**Table of mean nearest-neighbour distance, density and formation energy for crystals that contain oxygen**

The following table holds the mean nearest-neighbour distance, density and formation energy of 11 crystals that contain oxygen. The values come from calculations in the unnamed code with r2SCAN. The calculations do not determine the mean atomic mass, which the formula gives.

```
crystal             mean nearest-neighbour distance (Å)  mean atomic mass (u)  density (g/cm³)  formation energy (eV/atom)
La3AlO (Pm-3m)                                     2.73                  91.9            5.967                       -1.46
InSb2BrO4 (P4/mmm)                                 2.32                  62.8            6.581                       -1.45
Ti4In2SiO (P-3m1)                                  2.46                  58.1            5.834                       -0.82
HfSn3O8 (P2)                                       2.03                  55.2            7.656                       -2.32
BaSrZn2O4 (Amm2)                                   2.15                  52.5            5.948                       -2.28
GdGa3O6 (C2/m)                                     1.90                  46.2            6.138                       -2.40
BaSrCu6O8 (Immm)                                   2.02                  45.9            5.409                       -1.32
MgZn3O4 (R-3m)                                     2.12                  35.6            6.143                       -1.89
GeO2 (P6_322)                                      1.73                  34.9            3.305                       -1.70
TiNb2VO8 (Cmm2)                                    1.97                  34.4            5.126                       -2.95
NbAlO4 (Cmc2_1)                                    1.83                  30.6            4.264                       -2.86
```

La3AlO shows the largest mean nearest-neighbour distance in the table, 2.73 Å. The smallest mean nearest-neighbour distance, 1.73 Å, belongs to GeO2. In most cases, a larger mean nearest-neighbour distance goes with a higher mean atomic mass. MgZn3O4 and GdGa3O6 depart from this tendency. The mean nearest-neighbour distance of MgZn3O4 is larger (2.12 Å against 1.90 Å), but its mean atomic mass is lower (35.6 u against 46.2 u). Whether each of these crystals can be made is not settled by such calculations, and some of them exist only on paper.